Results for films with (010) faces: band gap, ionisation energy and surface energy

For 9 films with (010) faces, the table shows band gap, ionisation energy and surface energy. These are results of PBEsol calculations run in VASP.

```
crystal          crystal structure    film  band gap (eV)  ionisation energy (eV)  surface energy (J/m²)
LaBO3(010)                    Pnma  10.2 Å           3.73                    6.37                   1.30
SiGeO4(010)                 P2_1/c   6.5 Å           3.02                    8.53                   1.16
TiO2(010)                     Pbcn   5.5 Å           2.76                    7.40                   0.97
RbBSe3(010)                 P2_1/c  12.3 Å           1.67                    3.80                   0.12
Al2GaInP4(010)                  Cm   7.9 Å           1.29                    5.56                   0.84
YIn2Cu3O6(010)                C2/m  15.2 Å           0.85                    4.64                   0.88
SnPb5Se6(010)                 C2/m  12.9 Å           0.54                    4.36                   0.38
Sc2AlIn3N6(010)               C2/m  14.4 Å           0.41                    3.91                   1.95
In3SbP2(010)                  Imm2  19.4 Å           0.34                    4.59                   0.68
```

SiGeO4(010) has the highest ionisation energy in the table, at 8.53 eV, and RbBSe3(010) the lowest, at 3.80 eV. Crystals with a larger band gap mostly have a higher ionisation energy as well. Not every pair follows the tendency. RbBSe3(010) has a larger band gap than In3SbP2(010) (1.67 eV and 0.34 eV), but its ionisation energy is lower (3.80 eV and 4.59 eV). Taking the 4 crystals that contain oxygen, the ionisation energy averages 6.73 eV, against 4.44 eV for the remainder.